### Calculated mean nearest-neighbour distance and formation energy for crystals that contain cobalt

Calculated with PBE in GPAW, the mean nearest-neighbour distance and formation energy of 7 crystals that contain cobalt are collected in the table below. Unlike the other columns, the mean atomic mass comes directly from the formula.

\begin{tabular}{lrrr}
\hline
crystal & mean nearest-neighbour distance (Å) & mean atomic mass (u) & formation energy (eV/atom) \\
\hline
Co3Pt2Mo5 (P4/mmm) & 2.63 & 105 & -0.10 \\
CoNiSi2As2 (R3m) & 2.39 & 54 & -0.16 \\
Co4SiGe (P-6m2) & 2.33 & 56 & -0.20 \\
MgCo6Si3Ge3 (P-6m2) & 2.38 & 52 & -0.35 \\
HfTa2NbAl2Co6 (P3m1) & 2.51 & 87 & -0.36 \\
NaCoO2 (R-3m) & 2.05 & 28 & -1.29 \\
CoF3 (R-3c) & 1.91 & 29 & -1.70 \\
\hline
\end{tabular}

Of all entries, Co3Pt2Mo5 has the largest mean nearest-neighbour distance, at 2.63 Å, and CoF3 the smallest, at 1.91 Å. Mean atomic mass and mean nearest-neighbour distance tend to rise together here: a larger mean nearest-neighbour distance mostly comes with a higher mean atomic mass. Compared with Co4SiGe, CoNiSi2As2 has the larger mean nearest-neighbour distance (2.39 Å against 2.33 Å), yet its mean atomic mass, at 54 u against 56 u, is lower.